# Calculated net spin moments per atom of crystals of three elements

Using FLEUR, the net spin moments per atom of 9 crystals of three elements were calculated with PW91. The results are tabulated below. The crystal structures had been relaxed beforehand with PBEsol. The mean atomic mass is derived from the chemical formula rather than from the calculations.

| crystal | structure | mean atomic mass (u) | net moment per atom (μB) |
|---|---|---|---|
| Fe2Co3Ni3 | P-4m2 | 58.07 | 1.485 |
| Fe2Ni9Pt | P4/mmm | 69.58 | 0.933 |
| ZrCrN2 | P4/mmm | 42.81 | 0.704 |
| LaFeO3 | cubic perovskite | 48.55 | 0.529 |
| Pr2CuO4 | I4/mmm | 58.48 | 0.489 |
| TmInAg2 | Heusler | 124.87 | 0.336 |
| CoAuAs | P-62m | 110.27 | 0.292 |
| NaMnH3 | cubic perovskite | 16.19 | 0.000 |
| CuRh2O4 | spinel | 47.62 | 0.000 |

Values of net spin moment per atom of 1.485 μB for Fe2Co3Ni3 and 0.489 μB for Pr2CuO4 are found, despite nearly equal values of mean atomic mass of 58.07 u and 58.48 u. Within this set, the mean atomic mass and the net spin moment per atom vary without a clear connection. The 3 crystals that contain iron have a mean net spin moment per atom of 0.982 μB, against 0.303 μB for the remaining crystals.